**Table of formation energy and net spin moment per atom for crystals that contain iron**

For 10 crystals that contain iron I calculated the formation energy and net spin moment per atom with PW91, using SIESTA. The results are in the table below.

| crystal | structure | formation energy (eV/atom) | net moment per atom (μB) |
|---|---|---|---|
| InFeO3 | P6_3/mmc | −1.449 | 0.93 |
| FePt3 | Cu3Au type | −0.225 | 1.08 |
| MnFeRh2 | P4/mmm | −0.173 | 0.00 |
| FeCoNiPt | Pmmm | −0.155 | 1.44 |
| FePd3 | Cu3Au type | −0.130 | 1.06 |
| FeNi | P4/mmm | −0.089 | 1.67 |
| FeNi3 | Cmmm | −0.046 | 1.20 |
| Fe2Ni | I4/mmm | −0.035 | 1.97 |
| FeNi | R-3m | −0.013 | 1.66 |
| Fe2TeSe | P-3m1 | 0.087 | 1.37 |

Of all entries, Fe2Ni has the largest net spin moment per atom, at 1.97 μB, and MnFeRh2 has the smallest, at 0.00 μB. Crystals with a larger net spin moment per atom mostly have a higher formation energy as well, though not in every case. FeNi (P4/mmm) does not fit the trend. Compared with Fe2TeSe, its net spin moment per atom is larger (1.67 μB against 1.37 μB), while its formation energy is lower (−0.089 eV/atom against 0.087 eV/atom).